In the table below, 15 crystals that contain vanadium are listed together with their Young's modulus and mean nearest-neighbour distance, which were calculated with SevenNet-l3i5 using SevenNet 0.13.0.

```
crystal              Young's modulus (GPa)  mean nearest-neighbour distance (Å)
VCd2Ge (P4/mmm)                       28.6                                 2.87
HfVNi4Pd2Ge4 (I4mm)                   81.3                                 2.42
V6InSn (Pm-3)                         92.1                                 2.53
YVSi2 (Pmc2_1)                       110.8                                 2.56
TiVGe4 (F222)                        135.5                                 2.62
HfVNiSi2 (I-4m2)                     144.8                                 2.45
VCrN2 (P4/mmm)                       144.9                                 2.04
TaV2C3 (P-6m2)                       160.1                                 2.04
VCo2PdSi2 (P2_1/m)                   161.6                                 2.34
TaVSiC (R3m)                         170.5                                 2.21
NbVSi3C5 (P3m1)                      179.8                                 1.93
Ti2NbVO8 (Cmm2)                      202.3                                 1.95
VMnO4 (Cmmm)                         205.4                                 1.93
TiVN2 (P4/mmm)                       230.3                                 2.09
Hf3V3Al6C10 (P-3m1)                  304.3                                 2.08
```

A higher Young's modulus tends to go with a smaller mean nearest-neighbour distance in this table. An exception is found in Hf3V3Al6C10 and NbVSi3C5: Hf3V3Al6C10 has the higher Young's modulus of the two (304.3 GPa against 179.8 GPa), yet its mean nearest-neighbour distance is larger than that of NbVSi3C5 (2.08 Å against 1.93 Å).

It cannot be concluded from these calculations that all of the crystals listed can be made, since some exist only on paper.